Computed formation energy, effective electron mass and volume per atom of selected crystals of four elements

Values of formation energy, effective electron mass and volume per atom were computed with PBE in Quantum ESPRESSO for 9 crystals of four elements. They are listed below.

```
crystal      structure  formation energy (eV/atom)  electron mass (mₑ)  volume per atom (Å³)
B4SbAsP2           R3m                      -0.011                0.31                 13.88
MgZn2Hg3S6        P3m1                      -0.542                0.07                 23.92
Mg3Zn2CdSe6       P3m1                      -0.946                0.13                 26.22
Ba4NaSb3O       I4/mcm                      -1.329                0.49                 35.61
Ga6BiPO14          R3m                      -1.615                0.55                 12.14
NaLaSn2O6       P4/mmm                      -2.045                0.20                 13.64
Sc2GaInO6        P-3m1                      -2.459                0.29                 12.53
LuAlGa2O6           R3                      -2.507                0.32                 10.36
LaLuAl2O6       P4/mmm                      -3.185                0.54                 10.47
```

The formation energy is highest for B4SbAsP2 (-0.011 eV/atom) and lowest for LaLuAl2O6 (-3.185 eV/atom). For most crystals in the table, a higher formation energy corresponds to a larger volume per atom. B4SbAsP2 has a higher formation energy than Ba4NaSb3O (-0.011 eV/atom against -1.329 eV/atom), but its volume per atom is smaller (13.88 Å³ against 35.61 Å³). For the 6 crystals that contain oxygen, the mean formation energy is -2.190 eV/atom. The rest have a mean of -0.500 eV/atom.